Calculations with PBE in CP2K 2026.2 gave the band gaps of 12 crystals that contain lead. The table shows the results. The crystal structures had been relaxed with PBEsol before these calculations. The column for mean atomic mass does not come from the calculations. It is taken from the formula.

| crystal | band gap (eV) | mean atomic mass (u) |
|---|---|---|
| PtPb (NiAs type) | 0.00 | 201.14 |
| PdPb4 (Ccce) | 0.00 | 187.04 |
| Si3Pb13 (P3m1) | 0.00 | 173.62 |
| Cd3Pt3Pb2 (Pmm2) | 0.00 | 167.11 |
| HfPbO3 (P4mm) | 2.24 | 86.74 |
| ZnSnPbS3 (I4mm) | 0.00 | 81.24 |
| TaAlPb2O6 (Pmm2) | 1.58 | 71.83 |
| NbAlPb2O6 (P4/mmm) | 0.78 | 63.03 |
| BaZr2PbO6 (P4/mmm) | 3.40 | 62.30 |
| BaTi2PbO6 (Pmm2) | 1.96 | 53.63 |
| Li2WPbO6 (P4/m) | 0.45 | 50.09 |
| Ag2PbP2O7 (P-1) | 2.16 | 49.74 |

The mean atomic mass of NbAlPb2O6 (63.03 u) is close to that of BaZr2PbO6 (62.30 u). The band gap is not. It is 0.78 eV for NbAlPb2O6 and 3.40 eV for BaZr2PbO6. The mean atomic mass and the band gap tend to move in opposite directions. A higher mean atomic mass usually goes with a smaller band gap. HfPbO3 and Li2WPbO6 go against this trend. HfPbO3 has the higher mean atomic mass of the two, 86.74 u against 50.09 u. Yet its band gap is larger: 2.24 eV against 0.45 eV. The mean band gap is 1.80 eV for the 7 crystals that contain oxygen. It is 0.00 eV for the remaining ones.